The table below gives the volume per atom, Young's modulus and Debye temperature of 11 crystals of space group P2_1/m, calculated with PET-MAD-S 1.6 in UPET.

\begin{tabular}{lrrr}
\hline
crystal & volume per atom (Å³) & Young's modulus (GPa) & elastic Debye temperature (K) \\
\hline
SrAgBiSe3 & 27.6 & 50 & 191.8 \\
Ba2Cd2BiAsF2 & 25.1 & 54 & 200.1 \\
Cd2SnS3 & 21.6 & 76 & 271.7 \\
Th2BrN2Cl & 20.6 & 102 & 270.5 \\
BaSeO3 & 17.4 & 67 & 292.0 \\
Al2CuAu & 15.6 & 107 & 294.0 \\
SrSeO3 & 15.3 & 75 & 333.6 \\
Ti2AlCu & 15.2 & 133 & 426.1 \\
TiSnO3 & 14.6 & 59 & 301.6 \\
SiSn2N4 & 14.5 & 129 & 412.1 \\
SiGeSnN4 & 13.0 & 173 & 509.3 \\
\hline
\end{tabular}

The volume per atom runs from 13.0 Å³ for SiGeSnN4 up to 27.6 Å³ for SrAgBiSe3. In most cases, going to a crystal with a larger volume per atom brings a lower Debye temperature. The tendency does not hold everywhere. Take Cd2SnS3 and Th2BrN2Cl: Cd2SnS3 has the larger volume per atom, 21.6 Å³ against 20.6 Å³, but its Debye temperature of 271.7 K is higher than the 270.5 K of Th2BrN2Cl.